Crystals of space group I4/m and their band gaps

Calculations with PW91 in FLEUR gave the band gaps of 9 crystals of space group I4/m. The table shows the results. Before these calculations, the structures were relaxed with a different method, PBEsol. Unlike the other columns, the mean atomic mass is not computed. It is fixed by the formula.

```
crystal    band gap (eV)  mean atomic mass (u)
Sr2ZrTiO6            2.7                  41.0
Sr2TiNbO6            0.0                  41.2
Sr2TiSnO6            3.1                  43.8
Nb4C5                0.0                  48.0
Sr2ZrSnO6            4.2                  48.1
Nb4N5                0.0                  49.1
Sr2HfTiO6            2.8                  49.8
Sr2TiPbO6            1.8                  52.6
ZrTiPb2O6            2.1                  64.9
```

Nb4N5 and Sr2HfTiO6 have nearly the same mean atomic mass, 49.1 u and 49.8 u. Their band gap differs clearly: 0.0 eV against 2.8 eV. We find no clear link between the mean atomic mass and the band gap here. A mean band gap of 0.0 eV holds for the 3 crystals that contain niobium. The other crystals have a mean band gap of 2.8 eV.